**Calculated elastic constant C44, Poisson's ratio and transverse speed of sound, crystals that contain tungsten**

Calculations with rev-vdW-DF2 in CP2K gave the elastic constant C44, Poisson's ratio and transverse speed of sound of 6 crystals that contain tungsten, which are listed in the table.

| crystal | structure | C44 (GPa) | Poisson's ratio | transverse speed of sound (km/s) |
|---|---|---|---|---|
| WC | wurtzite | 36.65 | 0.3898 | 2.2 |
| WN | wurtzite | 60.45 | 0.3877 | 2.3 |
| WO3 | P4/nmm | 60.71 | 0.2631 | 3.8 |
| WAs2 | I4/mcm | 65.32 | 0.3008 | 2.6 |
| TaNbW2 | F-43m | 65.65 | 0.3570 | 2.2 |
| TaW2Mo | F-43m | 109.57 | 0.3036 | 2.7 |

Where the Poisson's ratio was higher, the transverse speed of sound was mostly lower. WN and TaNbW2 did not fit this. The Poisson's ratio of WN was higher (0.3877 against 0.3570), but its transverse speed of sound, 2.3 km/s, was higher than the 2.2 km/s of TaNbW2.